# Calculated values of outward shift of the neighbours, defect formation energy and maximum shift of a host atom for silver vacancies

The table lists the outward shift of the neighbours, defect formation energy and maximum shift of a host atom of 7 silver vacancies, calculated with PET-OMAD-S in UPET.

```
crystal   crystal structure                                                 defect  mean outward shift of neighbours (Å)  defect formation energy (eV)  max. shift of a host atom (Å)
Ti2Ag                I4/mmm                           Ag vacancy, cell of 26 atoms                                −0.017                          1.45                            0.0
Ag                      fcc                           Ag vacancy, cell of 26 atoms                                −0.029                          1.00                            0.0
ScZrAgS4               Imma                           Ag vacancy, cell of 27 atoms                                −0.051                          0.97                            0.1
Cu3Ag            Cu3Au type                           Ag vacancy, cell of 31 atoms                                −0.074                          1.22                            0.1
LiAg2                  P2/m  Ag vacancy (next to 10 Ag and 2 Li), cell of 23 atoms                                −0.040                          0.87                            0.1
InAgAu3                P3m1                           Ag vacancy, cell of 29 atoms                                −0.054                          0.73                            0.2
AgAu7                 Fm-3m                           Ag vacancy, cell of 31 atoms                                −0.042                          0.65                            0.0
```

The Ag vacancy in Ti2Ag has the largest outward shift of the neighbours in the table, and the Ag vacancy in Cu3Ag has the smallest outward shift of the neighbours. A larger outward shift of the neighbours is, in most cases, accompanied by a smaller maximum shift of a host atom. The Ag vacancy in LiAg2 departs from this trend. Its outward shift of the neighbours is larger than that of the Ag vacancy in AgAu7 (−0.040 Å against −0.042 Å), yet its maximum shift of a host atom is larger (0.1 Å against 0.0 Å).

Energies are given for neutral defects, with the pure elements as the source and sink of exchanged atoms.